Mean nearest-neighbour distance, net spin moment per atom, work function and surface energy of films with (110) faces

Here we present mean nearest-neighbour distance, net spin moment per atom, work function and surface energy for 6 films with (110) faces, all calculated with PBE in GPAW 26.7.0.

```
crystal       crystal structure    film  mean nearest-neighbour distance (Å)  net moment per atom (μB)  work function (eV)  surface energy (J/m²)
Fe2CoAg(110)               Pmmm   4.3 Å                                 2.42                       1.9               4.492                  1.494
FeNi(110)                P4/nmm   7.0 Å                                 2.46                       1.7               4.493                  2.301
MnZnPd2(110)               Pmmm   9.0 Å                                 2.64                       1.1               4.591                  1.234
Fe(110)                     bcc  10.0 Å                                 2.46                       2.4               4.795                  2.501
FeCo(110)             CsCl type  12.1 Å                                 2.44                       2.3               4.845                  2.303
CrAu4(110)                 I4/m  13.8 Å                                 2.84                       0.8               4.909                  0.993
```

The mean nearest-neighbour distance ranges from 2.42 Å for Fe2CoAg(110) to 2.84 Å for CrAu4(110). As a general tendency, the net spin moment per atom is smaller in crystals whose mean nearest-neighbour distance is larger. Fe(110) and Fe2CoAg(110) go against this trend: Fe(110) has the larger mean nearest-neighbour distance of the two (2.46 Å against 2.42 Å), yet its net spin moment per atom is larger (2.4 μB against 1.9 μB).